# Change in volume per atom and substitution energy across lead-doped crystals

This section reports the change in volume per atom and substitution energy of 12 lead-doped crystals. The values were computed at the MACE-MPA-0 level using MACE.

```
crystal      crystal structure                      defect  change in volume (%)  substitution energy (eV)
AlN                  rock salt  Pb-doped, cell of 54 atoms                  3.70                       8.6
HfTiN2                    Cmmm  Pb-doped, cell of 24 atoms                  5.01                       7.2
Al3GaO6                     Cm  Pb-doped, cell of 30 atoms                  6.01                       6.5
Zr7HfN8                   C2/m  Pb-doped, cell of 32 atoms                  2.29                       6.3
Ga3AlN4                     Pm  Pb-doped, cell of 32 atoms                  3.66                       5.5
Li7NbO6                     R3  Pb-doped, cell of 28 atoms                  9.62                       4.7
AlGaW2B2                  Amm2  Pb-doped, cell of 30 atoms                  3.06                       3.4
Al3AsP2                   Imm2  Pb-doped, cell of 30 atoms                  2.24                       2.2
GaIn3As4                 P-43m  Pb-doped, cell of 32 atoms                  2.46                       1.1
GaInAs2                    R3m  Pb-doped, cell of 28 atoms                  1.11                       1.0
Au4SnBi                     R3  Pb-doped, cell of 24 atoms                 -0.10                       0.0
Cu6As2P3Br3                 R3  Pb-doped, cell of 28 atoms                  2.31                      -0.4
```

The change in volume per atom ranges from -0.10 % for Pb-doped Au4SnBi to 9.62 % for Pb-doped Li7NbO6. Crystals with a larger change in volume per atom tend to have a higher substitution energy as well. The tendency does not hold for Pb-doped Li7NbO6 and Pb-doped AlN: Pb-doped Li7NbO6 has the larger change in volume per atom, 9.62 % against 3.70 %, but a lower substitution energy, 4.7 eV against 8.6 eV. The defects are neutral. Their energies refer to atoms exchanged with the pure elements.